This page collects the band gaps of 8 crystals of space group P-3m1 that contain nitrogen, as calculated with SCAN in GPAW. For the structures, we used geometries relaxed with PBE. The mean atomic mass is not a calculated result. It follows directly from the chemical formula.

| crystal | band gap (eV) | mean atomic mass (u) |
|---|---|---|
| HfTa2N3 | 0.00 | 97.1 |
| YSc2N3 | 0.41 | 36.8 |
| HfMo2N3 | 0.00 | 68.7 |
| Sc2GaN3 | 1.25 | 33.6 |
| Sc2InN3 | 1.47 | 41.1 |
| HfRu2N3 | 0.00 | 70.4 |
| Sc2AlN3 | 0.85 | 26.5 |
| HfW2N3 | 0.00 | 98.0 |

Broadly speaking, crystals whose mean atomic mass is higher mostly have a smaller band gap. Comparing Sc2InN3 and Sc2AlN3 shows an exception. The mean atomic mass is higher for Sc2InN3 (41.1 u) than for Sc2AlN3 (26.5 u). The band gap, however, is larger for Sc2InN3 (1.47 eV) than for Sc2AlN3 (0.85 eV). Taking only the 4 crystals that contain scandium, the mean band gap is 0.99 eV. For the others it is 0.00 eV.